The table below lists the calculated formation energy, volume per atom and density of 9 crystals of space group Im-3m. All values were obtained with PBEsol in GPAW.

| crystal | formation energy (eV/atom) | volume per atom (Å³) | density (g/cm³) |
|---|---|---|---|
| Hf4Co7Ge6 | -0.665 | 13.74 | 11.11 |
| Hf4Ni7Ge6 | -0.648 | 14.07 | 10.84 |
| AgMo7 | 0.260 | 15.44 | 10.48 |
| AgTe3 | 0.001 | 27.07 | 7.52 |
| Li3ZnAg4 | -0.184 | 14.92 | 7.20 |
| AgSe3 | -0.012 | 20.43 | 7.01 |
| Hf3NbAl12 | -0.347 | 16.46 | 6.00 |
| AgS3 | 0.128 | 16.65 | 5.09 |
| AlGa3F12 | -2.798 | 13.47 | 3.58 |

Among these crystals, AgTe3 has the largest volume per atom, at 27.07 Å³, and AlGa3F12 the smallest, at 13.47 Å³. There is a general tendency for the volume per atom to be larger where the formation energy is higher. The tendency does not hold everywhere. For AgMo7, the formation energy is 0.260 eV/atom, above the -0.012 eV/atom of AgSe3, but the volume per atom of AgMo7, 15.44 Å³, is smaller than that of AgSe3, 20.43 Å³. The volume per atom increases without interruption in the series AgS3 16.65 Å³, AgSe3 20.43 Å³, AgTe3 27.07 Å³, in which one element descends through its group.